The table lists the shear modulus, Poisson's ratio and band gap of 7 crystals of space group Fm-3m that contain sodium, calculated with PBE in SIESTA.

```
crystal    shear modulus (GPa)  Poisson's ratio  band gap (eV)
Cs2NaGaF6                   19           0.2768            5.7
Na2LiAlF6                   36           0.2427            6.6
NaPF6                       14           0.3074            6.8
NaSbF6                       8           0.3460            4.3
K3Na                         3           0.3223            0.0
NaAsF6                       8           0.3578            4.4
KNa3                         3           0.3385            0.0
```

The shear modulus and the band gap mostly increase together across the table. Cs2NaGaF6 and NaPF6 go the other way. Cs2NaGaF6 has the higher shear modulus, 19 GPa against 14 GPa, and still its band gap is smaller, 5.7 eV against 6.8 eV. Moving one element down its group, the band gap falls at each step: NaPF6 6.8 eV, NaAsF6 4.4 eV, NaSbF6 4.3 eV.